## Crystals that contain oxygen compared by band gaps

Calculations with vdW-DF-cx, run in SIESTA 5.4.2, provide the band gaps of the 12 crystals that contain oxygen in the table below. Before these calculations, the crystal structures were relaxed with PBE. The calculations do not produce the mean atomic mass. It follows from the formula.

| crystal | structure | mean atomic mass (u) | band gap (eV) |
|---|---|---|---|
| SrTiO3 | cubic perovskite | 36.7 | 1.785 |
| TiRuPb2O6 | Pmm2 | 65.9 | 0.000 |
| La2VRuO6 | P4/mmm | 52.6 | 0.000 |
| CaZnSn2O6 | R3 | 43.9 | 1.861 |
| Ba4Nb2AlFeO12 | Amm2 | 50.5 | 0.363 |
| VGaPb2O6 | P4/mmm | 63.1 | 0.000 |
| SrHfO3 | cubic perovskite | 62.8 | 3.625 |
| ZrHfGeO6 | P3m1 | 48.7 | 1.953 |
| TaNbO5 | Pm | 50.6 | 1.570 |
| HfWO4 | I-4m2 | 71.1 | 0.000 |
| IrWO4 | Pmmm | 73.3 | 0.000 |
| CaAl2Si2O8 | P-3c1 | 21.4 | 4.668 |

When we move to crystals whose band gap is larger, the mean atomic mass mostly becomes lower. The tendency does not hold for SrHfO3 and SrTiO3. Although SrHfO3 has a larger band gap (3.625 eV against 1.785 eV), its mean atomic mass is higher than that of SrTiO3 (62.8 u against 36.7 u).